**Calculated elastic constant C44 and elastic constant C11 for a set of crystals of space group R-3m that contain sulfur**

I calculated the elastic constant C44 and elastic constant C11 of 8 crystals of space group R-3m that contain sulfur with r2SCAN in VASP. The results are in the table.

<table>
<tr><th>crystal</th><th>C44 (GPa)</th><th>C11 (GPa)</th></tr>
<tr><td>Cs4TeS</td><td>5.4</td><td>17</td></tr>
<tr><td>ScCuS2</td><td>0.7</td><td>91</td></tr>
<tr><td>MnS</td><td>46.0</td><td>148</td></tr>
<tr><td>Cd2SeS</td><td>37.2</td><td>122</td></tr>
<tr><td>LaTlS2</td><td>22.9</td><td>82</td></tr>
<tr><td>Pb2SeS</td><td>47.7</td><td>97</td></tr>
<tr><td>Cs4SeS</td><td>6.4</td><td>21</td></tr>
<tr><td>Sn2SeS3</td><td>26.4</td><td>83</td></tr>
</table>

Pb2SeS has the highest elastic constant C44 in the table (47.7 GPa). The lowest elastic constant C44 belongs to ScCuS2 (0.7 GPa). As a tendency, a higher elastic constant C44 goes with a higher elastic constant C11. LaTlS2 and ScCuS2 go against this. The elastic constant C44 of LaTlS2 is higher (22.9 GPa against 0.7 GPa), but its elastic constant C11 is lower (82 GPa against 91 GPa).